# Crystals of space group Pmn2_1: calculated minimum direct gap and formation energy

We calculated the minimum direct gap and formation energy of 10 crystals of space group Pmn2_1 with PBE, using Quantum ESPRESSO, and the results are collected in the table. Unlike the other columns, the mean atomic mass needs no calculation beyond the chemical formula.

```
crystal    minimum direct gap (eV)  mean atomic mass (u)  formation energy (eV/atom)
GaHO2                        3.015                  25.7                       -1.51
CdSO4                        3.238                  34.7                       -1.34
SnSiO4                       1.754                  35.1                       -1.96
Al3AsP2                      1.323                  36.3                       -0.58
Sc2ZrPbO6                    3.076                  48.4                       -2.95
Sc2HfPbO6                    3.183                  57.2                       -2.98
RuGeS                        0.895                  68.6                       -0.42
HfNF                         2.784                  70.5                       -2.46
Sn2SeS                       1.016                  87.1                       -0.44
ZnCdTe2                      0.718                 108.2                       -0.44
```

- As a rule, though not a strict one, the crystals with a larger minimum direct gap are those with a lower formation energy.
- CdSO4 does not fit this tendency: its minimum direct gap is larger than that of HfNF (3.238 eV against 2.784 eV), yet its formation energy is higher (-1.34 eV/atom against -2.46 eV/atom).
- The minimum direct gap spans from 0.718 eV for ZnCdTe2 up to 3.238 eV for CdSO4.
- CdSO4 and Sc2HfPbO6 have nearly the same minimum direct gap, 3.238 eV and 3.183 eV, yet their formation energies differ clearly: -1.34 eV/atom against -2.98 eV/atom.
- The mean minimum direct gap is 2.853 eV for the 5 crystals that contain oxygen and 1.347 eV for all the others.